Calculations with PET-OMat-S+D3(BJ) in UPET provided the distance to the site's neighbours, substitution energy and change in volume per atom for the 14 point defects in crystals that contain silicon in the following table.

```
crystal    crystal structure                                                              defect  mean distance to neighbours (Å)  substitution energy (eV)  change in volume (%)
Si3N4                   P31c                                           B-doped, cell of 28 atoms                            1.601                     2.153                 −2.65
TiSiO4                 F-43m                                          Al-doped, cell of 24 atoms                            1.748                     2.212                  2.74
Si4SnC5                 P3m1                                           B-doped, cell of 30 atoms                            1.961                     1.501                  1.44
SiC                   P6_3mc  Al-doped, +1% biaxial strain in the (0001) plane, cell of 32 atoms                            1.983                     1.500                  0.41
Si5SnC6                   Cm                                           B-doped, cell of 24 atoms                            1.985                     1.541                  1.80
BeSiN2                Pna2_1                                           S-doped, cell of 64 atoms                            2.047                     2.704                  1.61
Si3GeC4                P-43m                                          Sb-doped, cell of 32 atoms                            2.077                     1.974                  1.65
ScInSi2O7                 C2                                          Sn-doped, cell of 44 atoms                            2.102                     0.930                 −0.38
MgSiN2                Pna2_1                                          Ag-doped, cell of 32 atoms                            2.263                     4.557                  1.57
Hf2Si2SeS               P4mm                                           C-doped, cell of 24 atoms                            2.347                     4.061                 −1.37
SiSe2                   Ibam                                           V-doped, cell of 36 atoms                            2.349                     0.209                 −0.38
MgCu2SiS4             Pmn2_1                                          In-doped, cell of 32 atoms                            2.438                     0.852                  2.80
SiGe5N8                   Pm                                          Se-doped, cell of 28 atoms                            2.467                     3.190                  3.12
BaCuSi2P3             P2_1/m                                          La-doped, cell of 42 atoms                            3.197                     0.186                 −2.61
```

Of all entries, Ag-doped MgSiN2 has the highest substitution energy (4.557 eV) and La-doped BaCuSi2P3 the lowest (0.186 eV). In this set of crystals, the substitution energy does not follow the change in volume per atom in any clear way. With almost equal change in volume per atom, −2.65 % for B-doped Si3N4 and −2.61 % for La-doped BaCuSi2P3, the two differ clearly in substitution energy: 2.153 eV against 0.186 eV. Only neutral defects are considered. The energies take the pure elements as the source and sink of exchanged atoms.